### Calculated minimum optical phonon frequency, maximum zone-centre phonon frequency without LO shift and formation energy of crystals that contain oxygen

For 12 crystals that contain oxygen, the minimum optical phonon frequency, maximum zone-centre phonon frequency without LO shift and formation energy were calculated with PBEsol using VASP 6.6.1, and the results are given below.

```
crystal    structure  min. optical phonon at Γ (cm⁻¹)  max. phonon at Γ, no LO shift (cm⁻¹)  formation energy (eV/atom)
RbClO3        P2_1/m                               40                                 932.7                       -0.85
CO2             C2/c                             -138                                1365.4                       -0.91
NbPb2O4       I4/mmm                              -32                                 544.9                       -1.77
GaInO3      P6_3/mmc                               82                                 648.4                       -1.83
SnSiO4         P-4m2                               88                                 781.9                       -1.85
K2TaBiO6        Amm2                               71                                 699.5                       -1.95
HfTiSO          P3m1                              166                                 397.4                       -1.95
Mg2ZnCdO4       C2/m                              115                                 537.9                       -1.95
Al2Si2O7       Fd-3m                             -186                                 966.9                       -2.75
BaHfP2O8       P-3m1                              -50                                1177.1                       -2.98
KScTi2O6       I-42m                             -220                                 791.5                       -2.99
Lu2SO2         P-3m1                              103                                 478.5                       -3.23
```

From these values, no systematic dependence of the maximum zone-centre phonon frequency without LO shift on the formation energy can be identified. The highest formation energy in the table is found for RbClO3 (-0.85 eV/atom), the lowest for Lu2SO2 (-3.23 eV/atom).

It should be understood that a negative frequency in the table represents an imaginary one. Such a mode shows that the structure, as given, is not stable.